VASP 6.6.1 calculations at the PBEsol level gave the minimum direct gap, formation energy, density and electronic permittivity of the 9 crystals that contain chlorine listed here.

| crystal | minimum direct gap (eV) | formation energy (eV/atom) | density (g/cm³) | electronic relative permittivity |
|---|---|---|---|---|
| Ag5PS4Cl2 (Amm2) | 1.611 | -0.29 | 5.20 | 6.920 |
| Sr3PCl3 (Pm-3m) | 1.466 | -2.07 | 3.14 | 4.462 |
| CdCl2 (Pnnm) | 2.707 | -1.09 | 4.17 | 3.885 |
| NaAgCl2 (R-3m) | 2.480 | -1.12 | 3.98 | 3.572 |
| Cs2TeCl6 (Fm-3m) | 2.788 | -1.39 | 3.55 | 3.399 |
| CsLiCl2 (P4/nmm) | 5.388 | -1.95 | 3.19 | 2.753 |
| Na2BrCl (P4/mmm) | 4.471 | -1.74 | 2.80 | 2.751 |
| CsNaCl2 (Cmcm) | 4.705 | -1.90 | 3.15 | 2.648 |
| RbClO3 (P2_1/m) | 5.508 | -0.85 | 2.91 | 2.284 |

The electronic permittivity ranges from 2.284 for RbClO3 to 6.920 for Ag5PS4Cl2. Where the minimum direct gap is larger, the electronic permittivity is mostly lower. One exception: Ag5PS4Cl2 has a larger minimum direct gap than Sr3PCl3 (1.611 eV against 1.466 eV), while its electronic permittivity is higher (6.920 against 4.462).